Mean nearest-neighbour distance and bulk modulus of crystals that contain antimony

Below are the mean nearest-neighbour distance and bulk modulus of 12 crystals that contain antimony. All values come from PET-OMat-S calculations run in UPET.

```
crystal        structure  mean nearest-neighbour distance (Å)  bulk modulus (GPa)
GaInSb2            P-4m2                               2.7544                38.7
Al2GaInSb4         P-4m2                               2.7241                43.5
Al6Sb5P               Pm                               2.5903                52.2
Al2In2SbAs3           Pm                               2.5526                52.5
Ga7SbAs6           I-4m2                               2.5125                56.5
Al6Sb3As2P            Cm                               2.5004                57.2
Ga3In3SbAsP4          Pm                               2.4888                57.6
Al5Sb2As2P            Cm                               2.4936                61.1
AlGa3SbAsP2         Aem2                               2.4357                62.6
InB6Sb7              R3m                               2.3368                64.6
Al4SbAs2P           Cmmm                               2.6050                76.2
GaBSbP        I2_12_12_1                               2.2006                84.9
```

At 84.9 GPa, the bulk modulus of GaBSbP is the highest in the table. The lowest is that of GaInSb2, at 38.7 GPa. Where the bulk modulus is higher, the mean nearest-neighbour distance is mostly smaller.

Al4SbAs2P departs from this pattern relative to Al6Sb3As2P. Its bulk modulus is higher, 76.2 GPa against 57.2 GPa, while its mean nearest-neighbour distance is larger, 2.6050 Å against 2.5004 Å. The 7 crystals that contain phosphorus have a mean bulk modulus of 64.5 GPa, the others one of 51.2 GPa.